Calculated mean nearest-neighbour distance, band gap and density of states near the Fermi level of films that contain oxygen

For 18 films that contain oxygen we calculated the mean nearest-neighbour distance, band gap and density of states near the Fermi level with PBEsol in SIESTA. The values are set out in the following table.

```
crystal         crystal structure    film  mean nearest-neighbour distance (Å)  band gap (eV)  DOS within 0.2 eV of the Fermi level (states/eV per atom)
CdO(110)                rock salt   8.3 Å                                2.287            0.0                                                       0.23
LiTiO2(110)                P4/mmm   8.4 Å                                1.977            0.0                                                       0.26
CrAg2O2(10-10)              P-3m1   5.0 Å                                2.016            0.0                                                       0.26
WO2(100)                   rutile  12.5 Å                                1.936            0.0                                                       0.29
VGeO4(010)                   Cmmm   9.7 Å                                1.861            0.0                                                       0.36
Ba2MoO4(001)               I4/mmm  20.2 Å                                2.222            0.0                                                       0.43
TiNbO4(100)                  Cmmm   9.9 Å                                1.922            0.0                                                       0.43
MoO2(001)                P4_2/mnm   8.0 Å                                1.903            0.0                                                       0.55
RuO2(001)                  rutile   6.2 Å                                1.863            0.0                                                       0.58
InCuO2(11-20)                P3m1   5.2 Å                                1.994            0.0                                                       0.60
MgCu2O3(010)                 Pmmn   9.3 Å                                1.983            0.0                                                       0.63
CuO(101)                 P4_2/mmc   5.1 Å                                1.848            0.0                                                       0.65
Li2CuO2(010)                 Immm   3.7 Å                                1.903            0.0                                                       0.67
Sr2CuO3(010)                 Immm   4.0 Å                                2.071            0.0                                                       0.71
Sr2CuO4(001)               I4/mmm  18.3 Å                                2.090            0.0                                                       0.73
Ba2CuO3(010)                 Immm   4.1 Å                                2.116            0.0                                                       0.80
SrNiO2(001)                  Cmcm   3.7 Å                                1.972            0.0                                                       0.84
CsO2(001)                  I4/mmm  14.3 Å                                1.850            0.0                                                       2.27
```

Of the crystals listed, CdO(110) has the largest mean nearest-neighbour distance (2.287 Å) and CuO(101) the smallest (1.848 Å). For this set of crystals, knowing the mean nearest-neighbour distance gives little guide to the density of states near the Fermi level. RuO2(001) and CsO2(001) have nearly the same mean nearest-neighbour distance (1.863 Å and 1.850 Å) but clearly different densities of states near the Fermi level (0.58 states/eV per atom and 2.27 states/eV per atom).